Calculated band gap, elastic constant C33, transverse speed of sound and effective hole mass of crystals of 5 elements

The table lists the band gap, elastic constant C33, transverse speed of sound and effective hole mass of 9 crystals of 5 elements, calculated with PBE in the unnamed code.

\begin{tabular}{lrrrr}
\hline
crystal & band gap (eV) & C33 (GPa) & transverse speed of sound (km/s) & hole mass (mₑ) \\
\hline
LuNbSiGeO8 (I-4m2) & 2.865 & 403.5 & 3.84 & 5.75 \\
YScAlBiO6 (R3) & 2.650 & 184.6 & 3.21 & 3.45 \\
NaLiTaNbO6 (R3) & 3.290 & 205.0 & 3.09 & 2.93 \\
Zn4SiGeSn2O12 (R3) & 1.476 & 274.9 & 3.74 & 2.64 \\
ZrHfTiGeO8 (I-4) & 3.188 & 288.1 & 2.84 & 2.14 \\
ScAlGaBiO6 (R3) & 3.072 & 203.7 & 3.28 & 1.88 \\
Mg3Zn3TeSe3S2 (P31m) & 1.634 & 91.1 & 2.27 & 0.37 \\
ZnBe2Cd3Se5S (P3m1) & 0.701 & 122.6 & 2.05 & 0.34 \\
Zn3Cd3TeSe3S2 (P31m) & 0.853 & 95.4 & 1.96 & 0.25 \\
\hline
\end{tabular}

The highest and lowest values of the elastic constant C33 are those of LuNbSiGeO8 (403.5 GPa) and Mg3Zn3TeSe3S2 (91.1 GPa). In general, the transverse speed of sound is higher where the elastic constant C33 is higher.

Contrary to this tendency, the transverse speed of sound of ZrHfTiGeO8 (2.84 km/s) is lower than that of ScAlGaBiO6 (3.28 km/s), even though the elastic constant C33 of ZrHfTiGeO8 (288.1 GPa) is higher than that of ScAlGaBiO6 (203.7 GPa). The mean elastic constant C33 is 322.2 GPa for the 3 crystals that contain germanium and 150.4 GPa for the rest.